Lattice parameter c, minimum optical phonon frequency, maximum zone-centre phonon frequency without LO shift and electronic permittivity of crystals with the wurtzite structure

Given below are lattice parameter c, minimum optical phonon frequency, maximum zone-centre phonon frequency without LO shift and electronic permittivity of 6 crystals with the wurtzite structure, as calculated with r2SCAN using the unnamed code.

```
crystal  c (Å)  min. optical phonon at Γ (cm⁻¹)  max. phonon at Γ, no LO shift (cm⁻¹)  electronic relative permittivity
ZnTe      7.10                               43                                177.26                             7.648
CdS       6.77                               42                                295.45                             5.401
GaP       6.34                               82                                374.97                             9.189
ZnS       6.25                               72                                339.47                             5.380
GaN       5.18                              143                                696.73                             5.424
AlN       4.98                              250                                740.12                             4.201
```

The lattice parameter c ranges from 4.98 Å for AlN to 7.10 Å for ZnTe. Where the maximum zone-centre phonon frequency without LO shift is higher, the lattice parameter c is usually smaller. Against this trend, the lattice parameter c of GaP (6.34 Å) is larger than that of ZnS (6.25 Å), even though the maximum zone-centre phonon frequency without LO shift of GaP (374.97 cm⁻¹) is higher than that of ZnS (339.47 cm⁻¹).